For 6 crystals of space group P-43m that contain phosphorus, the table gives the band gaps as obtained from LDA calculations carried out with GPAW. These calculations start from structures relaxed with r2SCAN, not with the method used for the properties themselves. No calculation enters the mean atomic mass. It follows from the formula of each crystal.

```
crystal   mean atomic mass (u)  band gap (eV)
Ga4Sb3P                     84           0.00
In4Sb3P                    107           0.00
Al4Sb3P                     63           0.76
B4Sb3P                      55           0.82
Ga3InP4                     56           1.10
Nb2Cd3P4                    72           0.00
```

The band gap and the mean atomic mass run roughly against each other: a larger band gap usually comes with a lower mean atomic mass. The trend does not hold for Ga3InP4 and B4Sb3P. With 1.10 eV, Ga3InP4 has the larger band gap (against 0.82 eV for B4Sb3P), but its mean atomic mass is higher: 56 u against 55 u.